Results for crystals of space group P3m1: mean nearest-neighbour distance, formation energy and density

Calculations with PBEsol in VASP yield the mean nearest-neighbour distance, formation energy and density for 10 crystals of space group P3m1. These values make up the table. No calculation enters the mean atomic mass. It is derived from the formula of each crystal.

| crystal | mean nearest-neighbour distance (Å) | formation energy (eV/atom) | density (g/cm³) | mean atomic mass (u) |
|---|---|---|---|---|
| Al3Ga3PN5 | 1.949 | -0.7862 | 4.4 | 33 |
| Si3Ge13 | 2.424 | 0.0152 | 4.8 | 64 |
| In2SbAs | 2.688 | -0.1016 | 5.6 | 107 |
| Sc3In2BN6 | 2.178 | -0.7097 | 5.9 | 38 |
| VMoC2 | 2.125 | -0.1643 | 7.3 | 43 |
| CaZn5CdNi5 | 2.513 | -0.1176 | 7.5 | 64 |
| FeNiSbBr | 2.562 | 0.1190 | 7.6 | 79 |
| NiTeSe | 2.457 | -0.2997 | 7.6 | 88 |
| TiNbMoN3 | 2.126 | -1.1709 | 7.8 | 46 |
| In2NiAg | 2.673 | 0.1665 | 8.8 | 99 |

Crystals with a larger mean nearest-neighbour distance tend to have a higher mean atomic mass as well. Compare Sc3In2BN6 with VMoC2. The mean nearest-neighbour distance is 2.178 Å for Sc3In2BN6 and 2.125 Å for VMoC2. The mean atomic mass, however, is 38 u for Sc3In2BN6 and 43 u for VMoC2, so it is lower for Sc3In2BN6. Among these crystals, In2SbAs reaches the largest mean nearest-neighbour distance. The crystal with the smallest mean nearest-neighbour distance is Al3Ga3PN5.